The table lists the mean nearest-neighbour distance and density of 9 crystals of space group Pmmm that contain manganese, as calculated with r2SCAN in the unnamed plane-wave code. No calculation is required for the mean atomic mass, which is determined by the formula.

```
crystal     mean nearest-neighbour distance (Å)  mean atomic mass (u)  density (g/cm³)
Mn2AuPd                                   2.754                   103             11.1
Mn2PdPt                                   2.710                   103             11.5
MnInNiRh                                  2.676                    83              9.4
MnFeNi3Pd3                                2.559                    76              9.8
MnGaNiRh                                  2.557                    72              9.1
MnZnNiRh                                  2.549                    70              9.1
Ti3TaMn4                                  2.566                    68              8.5
MnAlNiRh                                  2.539                    61              7.8
Ti3NbMn4                                  2.566                    57              7.1
```

Where the mean atomic mass is higher, the mean nearest-neighbour distance is, as a rule, larger too. Against this trend, the mean nearest-neighbour distance of MnZnNiRh (2.549 Å) is smaller than that of Ti3NbMn4 (2.566 Å), even though the mean atomic mass of MnZnNiRh (70 u) is higher than that of Ti3NbMn4 (57 u). MnGaNiRh and Ti3TaMn4 also depart from the tendency. Although a higher mean atomic mass is found for MnGaNiRh (72 u against 68 u), its mean nearest-neighbour distance is smaller, with 2.557 Å against 2.566 Å for Ti3TaMn4. Among the crystals listed, Mn2AuPd has the largest mean nearest-neighbour distance, at 2.754 Å, and MnAlNiRh the smallest, at 2.539 Å.